## Gap between filled and empty levels, defect formation energy and outward shift of the neighbours for point defects in crystals that contain tin

Calculations with r2SCAN in VASP 6.6.1 provided the gap between filled and empty levels, defect formation energy and outward shift of the neighbours for the 9 point defects in crystals that contain tin in the following table.

```
crystal	crystal structure	defect	gap between filled and empty levels (eV)	defect formation energy (eV)	mean outward shift of neighbours (Å)
SnPb4Se3S2	R-3m	Pb vacancy (site 2 of 2), cell of 29 atoms	0.000	1.914	0.119
NaSnSb	P6_3mc	Sn-on-Na antisite, cell of 24 atoms	0.000	1.881	-0.049
Si4Ge5Sn3	P3m1	Ge vacancy (site 5 of 5), cell of 35 atoms	0.000	1.050	-0.503
SnPb3S4	P4/mmm	S vacancy (next to 5 Pb and 1 Sn), cell of 31 atoms	0.000	2.288	-0.086
Si10Ge12SnPb	P1	Si vacancy (site 5 of 10), cell of 23 atoms	0.000	2.544	-0.281
SrInSn	P6_3/mmc	Sr vacancy (next to 6 Sn), cell of 35 atoms	0.000	2.704	-0.034
SnPb4TeSe4	R3m	Pb vacancy (site 2 of 4), cell of 29 atoms	0.000	1.921	0.100
Si2GeSn	P3m1	Si-on-Sn antisite, cell of 36 atoms	0.027	-0.376	-0.173
Si4Ge5Sn	Imm2	Sn-on-Ge antisite (site 5 of 5), cell of 30 atoms	0.455	0.323	0.132
```

On the whole, the defect formation energy runs against the gap between filled and empty levels, with a larger gap between filled and empty levels usually accompanied by a lower defect formation energy. This does not hold for the Sn-on-Ge antisite in Si4Ge5Sn and the Si-on-Sn antisite in Si2GeSn. The gap between filled and empty levels of the Sn-on-Ge antisite in Si4Ge5Sn is larger (0.455 eV against 0.027 eV), while its defect formation energy is higher (0.323 eV against -0.376 eV). Of all entries, the Sr vacancy in SrInSn has the highest defect formation energy (2.704 eV) and the Si-on-Sn antisite in Si2GeSn the lowest (-0.376 eV).

All defects here carry no charge. Their energies refer to atoms exchanged with the pure elements.